Below are 11 crystals that contain aluminium with their formation energy, density, density of states near the Fermi level and mean nearest-neighbour distance, all calculated with HSE06 using the unnamed code.

| crystal | formation energy (eV/atom) | density (g/cm³) | DOS within 0.2 eV of the Fermi level (states/eV per atom) | mean nearest-neighbour distance (Å) |
|---|---|---|---|---|
| AlSb (Cmcm) | −0.02 | 5.279 | 0.3 | 2.775 |
| Al2Ge3 (Fmmm) | 0.28 | 5.089 | 0.4 | 2.752 |
| Al2SbAs (P4/mmm) | −0.06 | 5.005 | 0.4 | 2.747 |
| AlInPt6 (P4/mmm) | −0.68 | 17.756 | 0.6 | 2.737 |
| AlInIr6 (P4/mmm) | −0.17 | 18.414 | 0.7 | 2.696 |
| AlCuPd2 (I4/mmm) | −0.79 | 9.213 | 0.2 | 2.624 |
| AlAs (Cmcm) | −0.28 | 4.679 | 0.3 | 2.622 |
| AlCuRu2 (Heusler) | −0.07 | 9.433 | 0.9 | 2.558 |
| AlP (NiAs type) | −0.44 | 3.027 | 0.1 | 2.515 |
| Al2Co (antifluorite) | −0.08 | 4.292 | 0.5 | 2.421 |
| AlP (P6_3/mmc) | −0.42 | 2.453 | 0.0 | 2.337 |

Crystals with a higher density of states near the Fermi level mostly have a higher density. Compare Al2Co and AlCuPd2: Al2Co has the higher density of states near the Fermi level (0.5 states/eV per atom, 0.2 states/eV per atom), but the lower density (4.292 g/cm³, 9.213 g/cm³). The density of states near the Fermi level ranges from 0.0 states/eV per atom for AlP (P6_3/mmc) to 0.9 states/eV per atom for AlCuRu2.